# Zinc vacancies in crystals that contain sulfur compared by outward shift of the neighbours, defect formation energy and maximum shift of a host atom

The values of outward shift of the neighbours, defect formation energy and maximum shift of a host atom in this table are calculated, not measured. They come from MACE-MPA-0+D3(BJ) runs in MACE 0.3.16 for 8 zinc vacancies in crystals that contain sulfur.

```json
[
  {"crystal": "MgZn2Cd3S6", "crystal structure": "P3m1", "defect": "Zn vacancy (site 2 of 2), cell of 35 atoms", "mean outward shift of neighbours (Å)": -0.03, "defect formation energy (eV)": 3.60, "max. shift of a host atom (Å)": 0.3},
  {"crystal": "Zn4CdS5", "crystal structure": "R3m", "defect": "Zn vacancy (site 4 of 4), cell of 29 atoms", "mean outward shift of neighbours (Å)": -0.05, "defect formation energy (eV)": 3.96, "max. shift of a host atom (Å)": 0.1},
  {"crystal": "ZnHgSeS", "crystal structure": "R3m", "defect": "Zn vacancy (next to 4 S), cell of 47 atoms", "mean outward shift of neighbours (Å)": -0.08, "defect formation energy (eV)": 2.90, "max. shift of a host atom (Å)": 0.5},
  {"crystal": "Zn3Cd2S5", "crystal structure": "R3m", "defect": "Zn vacancy (site 3 of 3), cell of 29 atoms", "mean outward shift of neighbours (Å)": -0.09, "defect formation energy (eV)": 3.51, "max. shift of a host atom (Å)": 0.3},
  {"crystal": "Zn2SeS", "crystal structure": "R3m", "defect": "Zn vacancy (next to 3 S and 1 Se), cell of 27 atoms", "mean outward shift of neighbours (Å)": -0.09, "defect formation energy (eV)": 3.11, "max. shift of a host atom (Å)": 0.2},
  {"crystal": "Zn2In2S5", "crystal structure": "–", "defect": "Zn vacancy (site 2 of 2), sheet, cell of 35 atoms", "mean outward shift of neighbours (Å)": -0.13, "defect formation energy (eV)": 0.96, "max. shift of a host atom (Å)": 0.2},
  {"crystal": "Zn3CdSe2S2", "crystal structure": "P3m1", "defect": "Zn vacancy (next to 4 Se), cell of 31 atoms", "mean outward shift of neighbours (Å)": -0.16, "defect formation energy (eV)": 2.72, "max. shift of a host atom (Å)": 0.2},
  {"crystal": "Zn5Te3S2", "crystal structure": "R3m", "defect": "Zn vacancy (site 2 of 5), cell of 29 atoms", "mean outward shift of neighbours (Å)": -0.26, "defect formation energy (eV)": 1.55, "max. shift of a host atom (Å)": 0.3}
]
```

The highest defect formation energy here is 3.96 eV, for the Zn vacancy in Zn4CdS5. The lowest is 0.96 eV, for the Zn vacancy in Zn2In2S5. A larger outward shift of the neighbours usually goes with a higher defect formation energy here. This is a tendency, not a strict rule. The Zn vacancy in ZnHgSeS and the Zn vacancy in Zn3Cd2S5 do not fit the tendency. The outward shift of the neighbours is −0.08 Å for the Zn vacancy in ZnHgSeS and −0.09 Å for the Zn vacancy in Zn3Cd2S5. The defect formation energy is 2.90 eV for the Zn vacancy in ZnHgSeS and 3.51 eV for the Zn vacancy in Zn3Cd2S5, so the defect formation energy of the Zn vacancy in ZnHgSeS is lower. Split the table into the 4 crystals that contain cadmium and the rest. The mean defect formation energy is 3.45 eV for the first group and 2.13 eV for the second.

Only neutral defects are considered. Their energies assume exchange of atoms with the pure elements.